Comparing ionisation energy, electron affinity and band gap among single layers

The following table gives calculated values for the ionisation energy, electron affinity and band gap of 17 single layers. The calculations were carried out in VASP with r2SCAN. All structures had been relaxed beforehand, using PBE.

| crystal | ionisation energy (eV) | electron affinity (eV) | band gap (eV) |
|---|---|---|---|
| SrGeO2 | 3.450 | 0.7 | 2.796 |
| TlI | 5.589 | 2.4 | 3.179 |
| InI | 5.087 | 2.6 | 2.474 |
| LiAlCl4 | 8.001 | 2.6 | 5.371 |
| Al3Se2S | 6.199 | 3.9 | 2.334 |
| LaBiSeSO | 5.378 | 4.3 | 1.127 |
| LiGaCl4 | 8.230 | 4.4 | 3.873 |
| GaBiTe2Se | 5.601 | 4.4 | 1.238 |
| NiPSe2S | 5.361 | 4.7 | 0.616 |
| Hf6TeSe10S | 5.796 | 5.0 | 0.825 |
| Sc2Ge2S5 | 6.235 | 5.0 | 1.240 |
| Bi4Te3S3 | 5.767 | 5.0 | 0.730 |
| Bi2Se3 | 6.262 | 5.1 | 1.181 |
| ZrHfTiS6 | 6.562 | 5.5 | 1.063 |
| CrCoS2Br2 | 6.340 | 5.8 | 0.545 |
| TiS2 | 7.073 | 6.0 | 1.033 |
| MnCl3 | 6.779 | 6.4 | 0.402 |

- In most cases, a crystal whose band gap is larger has an electron affinity that is smaller.
- Not every crystal fits this picture. For Bi2Se3 the band gap is 1.181 eV, which is larger than the 0.616 eV of NiPSe2S, but for NiPSe2S the electron affinity is 4.7 eV, and that of Bi2Se3, 5.1 eV, is larger.
- The 3 crystals that contain chlorine have a mean band gap of 3.215 eV, while the others have a mean of 1.456 eV.
- Of the crystals in the table, LiAlCl4 has the largest band gap, 5.371 eV, and MnCl3 has the smallest, 0.402 eV.